# Band gap, density and lattice parameter c in a set of crystals with the wurtzite structure

For 9 crystals with the wurtzite structure, the band gap, density and lattice parameter c were calculated with SCAN, using GPAW, and are listed in the table.

| crystal | band gap (eV) | density (g/cm³) | c (Å) |
|---|---|---|---|
| HgTe | 0.00 | 8.0 | 7.5281 |
| AlN | 4.94 | 3.3 | 4.9800 |
| InP | 1.04 | 4.8 | 6.8235 |
| AlP | 2.30 | 2.4 | 6.3453 |
| InSb | 0.00 | 5.7 | 7.5518 |
| BeO | 8.39 | 3.0 | 4.3862 |
| AlAs | 2.04 | 3.7 | 6.5883 |
| BeTe | 2.47 | 5.1 | 6.5664 |
| CdTe | 1.05 | 5.8 | 7.5499 |

The density is highest for HgTe and lowest for AlP, with values of 8.0 g/cm³ and 2.4 g/cm³. Crystals with a larger lattice parameter c tend to have a higher density as well. For InSb and HgTe, the relation is reversed. The lattice parameter c of InSb is larger (7.5518 Å against 7.5281 Å), but its density is lower (5.7 g/cm³ against 8.0 g/cm³). For HgTe and InSb, the lattice parameter c is almost the same (7.5281 Å against 7.5518 Å), whereas the density differs clearly (8.0 g/cm³ against 5.7 g/cm³). The density changes direction along the group series AlN 3.3 g/cm³, AlP 2.4 g/cm³, AlAs 3.7 g/cm³.